The table lists 6 crystals that contain potassium with their volume per atom and density, calculated with PBE in VASP. Unlike the other columns, the mean atomic mass is fixed by the formula. It is expected that PBE gives slightly larger volumes than measured and hence slightly low densities.

| crystal | structure | volume per atom (Å³) | mean atomic mass (u) | density (g/cm³) |
|---|---|---|---|---|
| K3S2 | R-3c | 39.21 | 36.28 | 1.5 |
| Cs3KSb | Pm-3m | 87.33 | 111.92 | 2.1 |
| KSnS3 | P4/mmm | 33.26 | 50.80 | 2.5 |
| K2Nb2O | P6/mmm | 31.96 | 56.00 | 2.9 |
| K2MnRu2 | Ibam | 23.79 | 67.05 | 4.7 |
| KPd2Se2I | P-3m1 | 24.23 | 89.46 | 6.1 |

The density of KPd2Se2I, 6.1 g/cm³, is the highest density in the table. At the other end stands K3S2 with 1.5 g/cm³. A tendency is seen for the density to be lower in crystals whose volume per atom is larger.

An exception is Cs3KSb: its volume per atom is larger than that of K3S2 (87.33 Å³ against 39.21 Å³), yet its density is higher (2.1 g/cm³ against 1.5 g/cm³). The mean atomic mass of Cs3KSb is 111.92 u, that of K3S2 is 36.28 u. Since density is this mass divided by the volume per atom, the heavier atoms of Cs3KSb make it the denser crystal, although its volume per atom is larger.